Worked example: volume per atom and effective hole mass of crystals of space group R-3m

The table holds calculated volume per atom and effective hole mass for 10 crystals of space group R-3m. The method was r2SCAN+D3(BJ), and the program was VASP.

\begin{tabular}{lrr}
\hline
crystal & volume per atom (Å³) & hole mass (mₑ) \\
\hline
KBiO2 & 17.138 & 2.056 \\
PdPt3S8 & 19.611 & 1.929 \\
MgCl2 & 21.821 & 1.271 \\
LiAgCl2 & 18.543 & 1.012 \\
ZrNCl & 17.223 & 0.962 \\
InBi3S6 & 25.114 & 0.658 \\
InBi3Se6 & 28.110 & 0.467 \\
Bi2TeSe2 & 30.830 & 0.304 \\
P2Te2Se & 24.148 & 0.219 \\
Bi2Te3 & 34.938 & 0.160 \\
\hline
\end{tabular}

Of all the crystals, Bi2Te3 has the largest volume per atom. It is 34.938 Å³. At the other end stands KBiO2, with 17.138 Å³. Crystals with a larger volume per atom mostly have a smaller effective hole mass. The trend has exceptions. One is PdPt3S8. Its volume per atom is 19.611 Å³, above the 17.223 Å³ of ZrNCl. But its effective hole mass, 1.929 mₑ, is larger than the 0.962 mₑ of ZrNCl. A similar volume per atom does not mean a similar effective hole mass. KBiO2 and ZrNCl show this. Their volume per atom values are 17.138 Å³ and 17.223 Å³. Their effective hole mass values are 2.056 mₑ and 0.962 mₑ.